Band gaps for a set of crystals of space group P-43m

Listed below are the band gaps of 8 crystals of space group P-43m, as calculated in Elk 10.4.9 with PBE. The crystal structures used in these calculations had previously been relaxed with r2SCAN. The column for the mean atomic mass is derived from the formula of each crystal rather than from the calculations. It is generally the case that PBE yields band gaps smaller than those obtained by measurement.

```
crystal   mean atomic mass (u)  band gap (eV)
AlB3P4                    22.9          0.985
Al3BP4                    27.0          1.063
Be4TeSe3                  50.1          2.054
AlIn3P4                   61.9          1.202
Ag4BrCl3                  77.2          1.205
Ta3SiC4                   77.4          0.000
Zn4TeSe3                  78.3          1.049
Ag4Br3Cl                  88.3          1.124
```

The band gap does not appear to follow the mean atomic mass in any consistent way across this set of crystals. Ag4BrCl3 and Ta3SiC4 have nearly the same mean atomic mass (77.2 u and 77.4 u), yet their band gap differs clearly (1.205 eV against 0.000 eV). The largest band gap in the table belongs to Be4TeSe3, at 2.054 eV, while the smallest is that of Ta3SiC4, at 0.000 eV.